Calculations with PBEsol in VASP were made for 9 crystals of space group P-3m1 that contain carbon, and the linear thermal expansion coefficient at 300 K, Debye temperature, density and minimum optical phonon frequency obtained from them are listed below.

\begin{tabular}{lrrrr}
\hline
crystal & linear thermal expansion at 300 K (×10⁻⁶/K) & elastic Debye temperature (K) & density (g/cm³) & min. optical phonon at Γ (cm⁻¹) \\
\hline
HfMoC2 & 6.24 & 559.4 & 10.7 & 86.75 \\
VMoC2 & 6.05 & 813.1 & 7.3 & 198.34 \\
Ti2TaC2N & 5.98 & 757.4 & 8.6 & 153.20 \\
Hf2TiC3 & 5.55 & 610.3 & 10.6 & 126.33 \\
Zr2TaC2N & 5.44 & 651.0 & 9.4 & 134.35 \\
ZrHf2C3 & 5.30 & 583.3 & 10.8 & 123.07 \\
Hf2TaC2N & 5.29 & 560.2 & 13.9 & 108.50 \\
Hf2TaC3 & 5.23 & 575.3 & 13.5 & 107.07 \\
Si3C & -2.39 & 652.0 & 2.8 & 90.80 \\
\hline
\end{tabular}

The density and the Debye temperature largely ran against each other: a higher density usually came with a lower Debye temperature. An exception was found in Hf2TaC3 and HfMoC2. Although the density was higher for Hf2TaC3 (13.5 g/cm³) than for HfMoC2 (10.7 g/cm³), the Debye temperature of Hf2TaC3 was higher: 575.3 K against 559.4 K.

Not all of these crystals were necessarily possible to make. The calculations did not decide this, and some existed only on paper.